Crystals that contain phosphorus: band gap, transverse speed of sound and longitudinal speed of sound

The table lists band gap, transverse speed of sound and longitudinal speed of sound for 10 crystals that contain phosphorus. All values were calculated at the LDA level with CP2K.

```
crystal     structure  band gap (eV)  transverse speed of sound (km/s)  longitudinal speed of sound (km/s)
In4SbAs2P       P-42m            0.0                               2.2                               4.088
In3AsPN          P3m1            0.0                               2.2                               4.459
SbP3               Pm            0.0                               2.6                               4.634
As3P             R-3m            0.0                               2.9                               4.771
InBP2             R3m            0.0                               3.2                               5.806
Al2Ga2SbP3         Pm            0.5                               3.4                               6.005
Ca3PCl3         Pm-3m            1.6                               3.6                               6.036
Al3As2P          P3m1            1.3                               3.7                               6.419
Al3AsP2         I-4m2            1.4                               4.0                               7.102
ZrTiCo2P2       P-4m2            1.2                               4.0                               7.290
```

Where the transverse speed of sound is higher, the band gap is usually larger too. ZrTiCo2P2 and Ca3PCl3 go against this tendency. ZrTiCo2P2 has the higher transverse speed of sound (4.0 km/s against 3.6 km/s), but its band gap is smaller (1.2 eV against 1.6 eV). Among the entries, 3 contain indium. Their band gap averages 0.0 eV, while the other crystals average 0.9 eV. Some of these crystals exist only on paper. Calculations of this kind do not tell us which ones can be made.